# Calculated mean nearest-neighbour distance, minimum direct gap and refractive index of crystals of the CsCl type that contain bromine

Here we list 6 crystals of the CsCl type that contain bromine together with their mean nearest-neighbour distance, minimum direct gap and refractive index. The values are results of PBEsol calculations that we run in VASP.

| crystal | mean nearest-neighbour distance (Å) | minimum direct gap (eV) | long-wavelength refractive index |
|---|---|---|---|
| CsBr | 3.6778 | 4.43 | 1.8 |
| KBr | 3.4089 | 4.24 | 1.7 |
| RbBr | 3.5294 | 4.18 | 1.7 |
| LiBr | 2.9992 | 3.73 | 1.9 |
| NaBr | 3.1658 | 3.54 | 1.8 |
| TlBr | 3.3900 | 1.59 | 2.6 |

The mean nearest-neighbour distance ranges from 2.9992 Å for LiBr to 3.6778 Å for CsBr. In most cases, a larger mean nearest-neighbour distance goes together with a larger minimum direct gap. Compare TlBr with LiBr: TlBr has the larger mean nearest-neighbour distance, 3.3900 Å against 2.9992 Å, while its minimum direct gap of 1.59 eV is smaller than the 3.73 eV of LiBr. Compare KBr and TlBr: almost equal in mean nearest-neighbour distance (3.4089 Å, 3.3900 Å), they part clearly in minimum direct gap (4.24 eV, 1.59 eV). Each step down the group in LiBr 2.9992 Å, NaBr 3.1658 Å, KBr 3.4089 Å, RbBr 3.5294 Å, CsBr 3.6778 Å brings a rise in the mean nearest-neighbour distance.